Table of substitution energy and distance to the site's neighbours for silicon-doped crystals

This table covers 11 silicon-doped crystals. Its columns give the substitution energy and distance to the site's neighbours. The numbers come from HSE06 calculations run in the unnamed plane-wave code.

| crystal | crystal structure | defect | substitution energy (eV) | mean distance to neighbours (Å) |
|---|---|---|---|---|
| Ta2GaC | P6_3/mmc | Si-doped, cell of 32 atoms | 4.16 | 2.34 |
| Mo2C | P-31m | Si-doped, cell of 27 atoms | 2.82 | 2.42 |
| Sc2C | CdI2 type | Si-doped, cell of 27 atoms | 1.89 | 2.54 |
| YC2 | I4/mmm | Si-doped, cell of 24 atoms | 1.77 | 1.72 |
| In8As5N3 | I-4m2 | Si-doped, cell of 32 atoms | 1.71 | 2.58 |
| AlAs | NiAs type | Si-doped, cell of 36 atoms | 1.15 | 2.59 |
| BaCu4As2 | R-3m | Si-doped, cell of 28 atoms | 1.04 | 2.51 |
| Nb2GaC | P6_3/mmc | Si-doped, cell of 32 atoms | 0.12 | 2.95 |
| Hf2Ge | I4/mcm | Si-doped, cell of 24 atoms | -0.19 | 2.77 |
| TaGe2 | P6_222 | Si-doped, cell of 27 atoms | -0.28 | 2.75 |
| Rh | fcc | Si-doped, cell of 27 atoms | -1.94 | 2.62 |

The substitution energy and the distance to the site's neighbours tend to move in opposite directions. Where the substitution energy is higher, the distance to the site's neighbours is usually smaller. A few crystals may not follow this. Be careful with this trend. For Si-doped Nb2GaC, the substitution energy is 0.12 eV and the distance to the site's neighbours is 2.95 Å. For Si-doped Rh, the substitution energy is -1.94 eV and the distance to the site's neighbours is 2.62 Å. Here the higher substitution energy comes with a distance to the site's neighbours that is larger.

Let us compare averages. The 5 crystals that contain carbon have a mean substitution energy of 2.15 eV. The rest have a mean substitution energy of 0.25 eV. Which crystal has the highest substitution energy? The answer is Si-doped Ta2GaC, with 4.16 eV. The lowest substitution energy is found for Si-doped Rh, with -1.94 eV. The defect energies are for atoms exchanged with the pure elements. All of the defects are neutral.